**Formation energy and mean nearest-neighbour distance computed for crystals that contain germanium**

Below are the formation energy and mean nearest-neighbour distance of 8 crystals that contain germanium. The calculations used PBEsol as implemented in VASP. Unlike the other columns, the mean atomic mass is fixed by the formula alone.

<table>
<tr><th>crystal</th><th>mean atomic mass (u)</th><th>formation energy (eV/atom)</th><th>mean nearest-neighbour distance (Å)</th></tr>
<tr><td>GeSb2O6 (R3)</td><td>45.8</td><td>-1.31</td><td>1.9802</td></tr>
<tr><td>Si3Ge2SnC2 (Amm2)</td><td>46.5</td><td>0.37</td><td>2.0700</td></tr>
<tr><td>Co3Ni5Si3Ge (Pm)</td><td>52.3</td><td>-0.52</td><td>2.3042</td></tr>
<tr><td>Cd2GeSnP4 (P1)</td><td>67.5</td><td>-0.04</td><td>2.3979</td></tr>
<tr><td>NbRhGe (half-Heusler)</td><td>89.5</td><td>-0.59</td><td>2.5577</td></tr>
<tr><td>TaW3Si7Ge (Cm)</td><td>83.5</td><td>-0.42</td><td>2.6148</td></tr>
<tr><td>GeSn3Te4 (R3m)</td><td>117.4</td><td>-0.22</td><td>2.9582</td></tr>
<tr><td>GeBiSbTe4 (R3m)</td><td>130.5</td><td>-0.02</td><td>2.9911</td></tr>
</table>

Compared pair by pair, the crystal whose mean atomic mass is higher usually has the larger mean nearest-neighbour distance too. The tendency does not hold for NbRhGe and TaW3Si7Ge. Although NbRhGe has a higher mean atomic mass (89.5 u against 83.5 u), its mean nearest-neighbour distance of 2.5577 Å is smaller than the 2.6148 Å of TaW3Si7Ge.